Here are 11 crystals of space group Pm that contain tellurium together with their volume per atom and lattice parameter b. These values are calculated, not measured: the method is PBE+D3(BJ), and the program is VASP.

| crystal | volume per atom (Å³) | b (Å) |
|---|---|---|
| Bi3SbTe6 | 33.130 | 4.36 |
| Bi3SbTe4Se2 | 31.278 | 4.27 |
| BiSb4As3Te6Se6 | 27.389 | 4.07 |
| Bi4Sb4Te3Se3S6 | 27.224 | 4.07 |
| ZrHf3Te2Se6 | 25.563 | 3.76 |
| Re2WMoTe8 | 24.435 | 3.42 |
| Mo4Te6SeS | 22.602 | 3.42 |
| W4As3Te2Br3 | 21.832 | 3.33 |
| W3MoTeSe7 | 20.981 | 3.30 |
| WMoTeSe2S | 20.463 | 3.30 |
| Pt2TeSeS2 | 19.348 | 3.70 |

Now compare volume per atom with lattice parameter b. On the whole, the crystals with a larger volume per atom are also the ones whose lattice parameter b is larger. Compare W4As3Te2Br3 and Pt2TeSeS2. W4As3Te2Br3 has the larger volume per atom, 21.832 Å³ against 19.348 Å³. But its lattice parameter b, 3.33 Å, is smaller than the 3.70 Å of Pt2TeSeS2. The 4 crystals that contain antimony have a mean volume per atom of 29.755 Å³. For the others, the mean is 22.175 Å³.